## Crystals that contain nickel compared by bulk modulus, Young's modulus and minimum optical phonon frequency

The table lists the bulk modulus, Young's modulus and minimum optical phonon frequency of 8 crystals that contain nickel, all calculated with SevenNet-0 in SevenNet.

| crystal | bulk modulus (GPa) | Young's modulus (GPa) | min. optical phonon at Γ (cm⁻¹) |
|---|---|---|---|
| InNiAu2 (I-4m2) | 113.98 | 10 | 64.62 |
| NiCu2PbS4 (I-4) | 61.47 | 29 | 52.09 |
| Co2Ni2RuSi10 (R-3m) | 168.47 | 53 | 41.90 |
| NiRu5 (P-6m2) | 280.65 | 76 | 34.98 |
| Na2AlNiF7 (Imma) | 58.62 | 84 | −34.27 |
| NiCu2Pt (C2/m) | 193.54 | 144 | 96.17 |
| Ni2PtRu3 (Pmma) | 234.59 | 151 | 45.67 |
| MnFeNi5Pt (Immm) | 168.19 | 152 | 55.83 |

Sorting the crystals by minimum optical phonon frequency leaves their Young's modulus without any recognisable pattern. A mean minimum optical phonon frequency of 65.89 cm⁻¹ belongs to the 3 crystals that contain platinum, and one of 31.86 cm⁻¹ to all the others.

Looking at the phonon table, we read any negative frequency as an imaginary one, since that is how imaginary frequencies are recorded here, and conclude that the structure is not stable in this form.